Crystals that contain tantalum: mean nearest-neighbour distance and density

For 13 crystals that contain tantalum, mean nearest-neighbour distance and density were calculated with Quantum ESPRESSO 7.5 at the PBEsol level, and the results are collected below. The mean atomic mass is not a calculated result but follows from the formula.

<table>
<tr><th>crystal</th><th>structure</th><th>mean nearest-neighbour distance (Å)</th><th>density (g/cm³)</th><th>mean atomic mass (u)</th></tr>
<tr><td>TaW2O8</td><td>Amm2</td><td>1.903</td><td>8.885</td><td>61.5</td></tr>
<tr><td>HfTaO4</td><td>P2_1/c</td><td>2.026</td><td>9.783</td><td>70.6</td></tr>
<tr><td>Ta2Nb2N5</td><td>Cm</td><td>2.099</td><td>10.342</td><td>68.6</td></tr>
<tr><td>Sr2TaBiO6</td><td>R-3</td><td>2.118</td><td>7.510</td><td>66.1</td></tr>
<tr><td>RbLiTa2O6</td><td>P4/mmm</td><td>2.151</td><td>7.261</td><td>55.0</td></tr>
<tr><td>K3TaSb2O9</td><td>Cmmm</td><td>2.151</td><td>6.018</td><td>45.7</td></tr>
<tr><td>TaNb4CN4</td><td>P3m1</td><td>2.208</td><td>9.589</td><td>62.1</td></tr>
<tr><td>Ta2Nb2CN3</td><td>P3m1</td><td>2.215</td><td>11.525</td><td>75.2</td></tr>
<tr><td>HfTa2C3</td><td>I4/mmm</td><td>2.223</td><td>14.100</td><td>96.1</td></tr>
<tr><td>Ta6WB7</td><td>C2/m</td><td>2.258</td><td>13.654</td><td>96.1</td></tr>
<tr><td>TaNbCo4</td><td>F-43m</td><td>2.478</td><td>11.590</td><td>84.9</td></tr>
<tr><td>TaVSi3Ge</td><td>P4mm</td><td>2.593</td><td>7.747</td><td>64.8</td></tr>
<tr><td>TaNb3Bi4</td><td>C2</td><td>2.853</td><td>11.991</td><td>161.9</td></tr>
</table>

Where the density is higher, the mean atomic mass is usually higher too. The trend does not hold for TaW2O8 and Sr2TaBiO6. Although TaW2O8 has the higher density (8.885 g/cm³ against 7.510 g/cm³), its mean atomic mass is lower: 61.5 u against 66.1 u. Although its atoms are heavier, Sr2TaBiO6 is the less dense of the two, because they take up more room: 14.619 Å³ per atom against 11.496 Å³ for TaW2O8. Density is mean atomic mass over volume per atom, so this accounts for the difference. Of the crystals listed, 5 contain oxygen. Their mean density is 7.891 g/cm³, while the remaining ones average 11.317 g/cm³. For density, the range runs from 6.018 g/cm³ for K3TaSb2O9 up to 14.100 g/cm³ for HfTa2C3.